Crystals that contain tellurium: effective electron mass and mean nearest-neighbour distance

The effective electron mass and mean nearest-neighbour distance of 15 crystals that contain tellurium were calculated with SCAN+rVV10 in VASP 6.6.1 and are listed below.

| crystal | electron mass (mₑ) | mean nearest-neighbour distance (Å) |
|---|---|---|
| GaBiTeO6 (P312) | 0.494 | 1.986 |
| ScSiTe3 (P-31m) | 0.510 | 2.558 |
| Sb2Te2Se3 (C2/m) | 0.165 | 2.730 |
| LiIn3Sb2Te2 (P-4m2) | 0.046 | 2.776 |
| InGeTe3 (P-31m) | 0.145 | 2.630 |
| Al3CuAs2Te2 (P-4m2) | 0.376 | 2.490 |
| Al3CuP2Te2 (P-4m2) | 0.396 | 2.439 |
| TeO2 (P4_12_12) | 0.938 | 1.898 |
| SrMnTeO6 (P312) | 0.999 | 1.970 |
| Bi4Te4SO (P2/m) | 0.060 | 2.878 |
| Mg4TeS3 (Cm) | 0.283 | 2.482 |
| CdTe (wurtzite) | 0.078 | 2.812 |
| InBiTeS2 (Pm) | 0.270 | 2.711 |
| Mg4Te3S (Cm) | 0.281 | 2.618 |
| AlGaTe5 (I-4) | 0.426 | 2.700 |

The mean nearest-neighbour distance tends to be smaller where the effective electron mass is larger. ScSiTe3 and Al3CuP2Te2 go against this. ScSiTe3 has the larger effective electron mass (0.510 mₑ against 0.396 mₑ), yet its mean nearest-neighbour distance is larger: 2.558 Å against 2.439 Å. The largest effective electron mass belongs to SrMnTeO6, at 0.999 mₑ. The smallest belongs to LiIn3Sb2Te2, at 0.046 mₑ.